So far, 9 point defects in crystals that contain nitrogen have been calculated with HSE06 in the unnamed code, and their maximum atomic spin moment and gap between filled and empty levels are listed in the table. As input, the calculations used structures previously relaxed with r2SCAN.

\begin{tabular}{lrrrr}
\hline
crystal & crystal structure & defect & max. spin moment of an atom (μB) & gap between filled and empty levels (eV) \\
\hline
LiGe2N3 & Cmc2\_1 & N vacancy (3-fold site), cell of 35 atoms & 0.1 & 1.07 \\
BaHfN2 & P4/nmm & Si-doped, cell of 32 atoms & 0.3 & 0.00 \\
CuPN2 & I-42d & Ga-doped, cell of 32 atoms & 0.2 & 0.00 \\
Ge2SnN4 & P2\_1/m & Ge vacancy (site 1 of 2), cell of 27 atoms & 0.7 & 1.40 \\
YGa2N3 & P3m1 & N interstitial, cell of 25 atoms & 0.3 & 1.43 \\
Al3BN4 & Cmc2\_1 & Cu interstitial, cell of 33 atoms & 0.1 & 0.82 \\
Ge3N4 & P31c & Nb-doped, cell of 28 atoms & 0.5 & 1.03 \\
Al2GaN3 & P3m1 & Mg-doped, cell of 48 atoms & 0.2 & 0.00 \\
Sc3Al2GaN6 & R3 & Sc vacancy, cell of 23 atoms & 0.6 & 0.46 \\
\hline
\end{tabular}

Across these crystals, gap between filled and empty levels does not follow maximum atomic spin moment in any obvious way. Averaged over the 3 crystals that contain germanium, the gap between filled and empty levels is 1.17 eV, compared with 0.45 eV for all others.